### Density and volume per atom in crystals that contain zirconium

Here we compare density and volume per atom for 20 crystals that contain zirconium. The values come from calculations with PBE, run in VASP. Mean atomic mass needs no calculation. The formula alone gives it.

| crystal | structure | mean atomic mass (u) | density (g/cm³) | volume per atom (Å³) |
|---|---|---|---|---|
| ZrH5 | P3m1 | 16.04 | 2.88 | 9.24 |
| MgZrH4 | P-6m2 | 19.93 | 3.58 | 9.25 |
| ZrAl3N4 | P4/mmm | 28.52 | 4.86 | 9.74 |
| ZrAl2N3 | P6_3/mmc | 31.20 | 5.13 | 10.10 |
| ZrSi7 | P4/mmm | 35.98 | 3.90 | 15.31 |
| KZrCl3 | cubic perovskite | 47.33 | 2.93 | 26.86 |
| ZrNb2N4 | C2/m | 47.58 | 6.35 | 12.44 |
| CaZrN | P6_3/mmc | 48.44 | 3.76 | 21.40 |
| Zr3H2 | P6mm | 55.14 | 5.05 | 18.12 |
| BaZrO3 | P1 | 55.31 | 6.05 | 15.18 |
| Zr2PdSi4Ge | Amm2 | 59.23 | 5.61 | 17.53 |
| Zr2B | F-43m | 64.42 | 5.69 | 18.80 |
| Zr3S2 | P-3m1 | 67.56 | 5.90 | 19.00 |
| La2ZrO3 | P6/mmm | 69.51 | 4.04 | 28.57 |
| ZrHfS3 | R3m | 73.18 | 4.49 | 27.05 |
| Y3Zr2F | P6/mmm | 78.03 | 4.20 | 30.87 |
| ZrNbGe2 | R-3m | 82.35 | 7.08 | 19.30 |
| ZrTa3N4 | P-6m2 | 86.26 | 12.72 | 11.26 |
| Zr2Br | P6/mmm | 87.45 | 6.25 | 23.24 |
| Zr2In3 | R-3m | 105.38 | 7.24 | 24.17 |

Compare the two ends. ZrTa3N4 shows the highest density, 12.72 g/cm³. ZrH5 shows the lowest density, 2.88 g/cm³. Mean atomic mass and density tend to move together. Where the mean atomic mass is higher, the density is mostly higher. Not every crystal fits. Y3Zr2F has a higher mean atomic mass than ZrNb2N4 (78.03 u against 47.58 u), but a lower density (4.20 g/cm³ against 6.35 g/cm³). Of the two, Y3Zr2F has the heavier atoms. Still, it is the less dense one. Its atoms take up more room: 30.87 Å³ per atom against 12.44 Å³ for ZrNb2N4. Density is mean atomic mass over volume per atom, so this explains it. The same happens with CaZrN and ZrAl3N4. Here CaZrN has a higher mean atomic mass (48.44 u, compared with 28.52 u for ZrAl3N4). Its density, however, is lower. The values are 3.76 g/cm³ for CaZrN and 4.86 g/cm³ for ZrAl3N4. Although its atoms are heavier, CaZrN is less dense than ZrAl3N4. The reason lies in the volumes. Each atom in CaZrN takes up 21.40 Å³, each in ZrAl3N4 only 9.74 Å³. Dividing mean atomic mass by volume per atom gives the density. A similar mean atomic mass does not mean a similar density. ZrTa3N4 and Zr2Br show this: 86.26 u and 87.45 u, but 12.72 g/cm³ and 6.25 g/cm³.